Using GPAW and r2SCAN, we calculated the surface energy, minimum direct gap and electron affinity of 12 films with (10-10) faces, and the table that follows lists them for each crystal.

```
crystal          crystal structure    film  surface energy (J/m²)  minimum direct gap (eV)  electron affinity (eV)
KAlMo2O8(10-10)              P-3m1   4.9 Å                    2.2                    0.779                    5.97
BP(10-10)                 wurtzite  13.8 Å                    1.6                    1.656                    4.43
MgO(10-10)                wurtzite   5.7 Å                    1.5                    3.703                    2.21
InN(10-10)                wurtzite  12.4 Å                    1.4                    0.338                    4.89
AlInO3(10-10)             P6_3/mmc   8.5 Å                    1.1                    2.083                    3.95
InP(10-10)                wurtzite  10.8 Å                    0.6                    1.358                    4.00
BeS(10-10)                wurtzite  17.7 Å                    0.6                    4.568                    2.64
GaAs(10-10)               wurtzite   3.4 Å                    0.5                    2.360                    3.39
InSb(10-10)               wurtzite   8.0 Å                    0.4                    1.029                    3.85
ZnTe(10-10)                 P6_3mc  11.1 Å                    0.4                    1.760                    3.60
CdTe(10-10)               wurtzite  11.9 Å                    0.2                    1.650                    3.89
HgTe(10-10)               wurtzite   8.0 Å                    0.1                    1.009                    4.12
```

There is a general tendency in the table for the electron affinity to decrease as the minimum direct gap increases. You can see an exception in BP(10-10) and InSb(10-10): BP(10-10) has the larger minimum direct gap of the two, 1.656 eV compared with 1.029 eV, and still its electron affinity (4.43 eV) is larger than that of InSb(10-10) (3.85 eV). Of all the crystals here, BeS(10-10) has the largest minimum direct gap (4.568 eV), while InN(10-10) has the smallest (0.338 eV).